The following table collects lattice parameter a and minimum optical phonon frequency for 6 crystals of space group Im-3. These are calculated values, obtained with r2SCAN using the unnamed code.

```
crystal   a (Å)  min. optical phonon at Γ (cm⁻¹)
CeRu4P12  8.061                            83.85
CoSb3     9.056                            81.95
FeSb3     9.170                            73.34
NiSb3     9.186                            67.58
RhSb3     9.311                            80.59
IrSb3     9.327                            85.47
```

The minimum optical phonon frequency ranges from 67.58 cm⁻¹ for NiSb3 to 85.47 cm⁻¹ for IrSb3. In this table the minimum optical phonon frequency and the lattice parameter a show no clear relation to each other. Consider CoSb3 81.95 cm⁻¹, RhSb3 80.59 cm⁻¹, IrSb3 85.47 cm⁻¹. One element is replaced by the next one down the same group, yet the minimum optical phonon frequency shows no steady trend along the way.